### Computed mean nearest-neighbour distance and band gap in a set of sheets that contain bismuth

Calculations with r2SCAN+D3(BJ) in the unnamed code gave the mean nearest-neighbour distance and band gap of 12 sheets that contain bismuth, which are collected in the table.

| crystal | form | mean nearest-neighbour distance (Å) | band gap (eV) |
|---|---|---|---|
| BiSbTe3 | single layer | 3.05 | 1.0 |
| InBiTe3 | single layer | 3.00 | 0.8 |
| ScBiTe3 | single layer | 2.96 | 1.6 |
| Bi2TeSe2 | 3 layers | 2.94 | 1.1 |
| GaBiTe3 | single layer | 2.91 | 0.2 |
| BiSbTeSe2 | parallel, Se over Te | 2.90 | 0.9 |
| ScBiTeSe2 | single layer | 2.83 | 1.1 |
| Bi2Se3 | 2 layers | 2.75 | 1.3 |
| GeBiTe3 | 3 layers | 2.67 | 0.8 |
| Bi4SeS5 | single layer | 2.60 | 1.6 |
| Bi2S2O | 2 layers | 2.49 | 0.9 |
| Cu2Bi2SeSO2 | single layer | 2.31 | 0.0 |

The values of the mean nearest-neighbour distance and of the band gap appear unrelated in this table. GaBiTe3 and BiSbTeSe2 have nearly the same mean nearest-neighbour distance (2.91 Å and 2.90 Å) but clearly different values of band gap (0.2 eV and 0.9 eV).